This table gives calculated volume per atom and density for 16 crystals of space group Cm. All values come from PBEsol calculations that we run in GPAW 26.7.0.

```
crystal        volume per atom (Å³)  density (g/cm³)
ZnGeO3                         10.9              5.7
Nb3V2N5                         9.8              7.6
Ga7Ge5                         18.3              6.5
SiGe2C                         16.1              4.8
Si5GeSnC5                      12.6              4.3
CaHfAl5Sb5                     22.7              5.9
Mg5PbSe3S3                     25.8              3.5
Al3InB2N6                      11.7              3.6
Si4GeSn2PbC4                   16.9              5.5
Si5GeSnC                       18.9              3.8
Y2SiGeO7                       13.5              4.4
Cs4Si2AsP3                     32.8              3.8
K2IBrO6                        16.9              3.7
Ge3Sn2Te2Se2S                  25.2              5.9
Ge4PbTe3Se2                    25.6              6.7
Si7SnC8                        11.0              3.9
```

We find no clear connection between the volume per atom and the density of these crystals. A crystal's density equals its mean atomic mass over its volume per atom. The factor 1.6605 converts u per Å³ into g/cm³. With a volume per atom of 25.8 Å³ for Mg5PbSe3S3 and 25.6 Å³ for Ge4PbTe3Se2, the two crystals are almost equal in this respect, yet the density is 3.5 g/cm³ for Mg5PbSe3S3 and 6.7 g/cm³ for Ge4PbTe3Se2.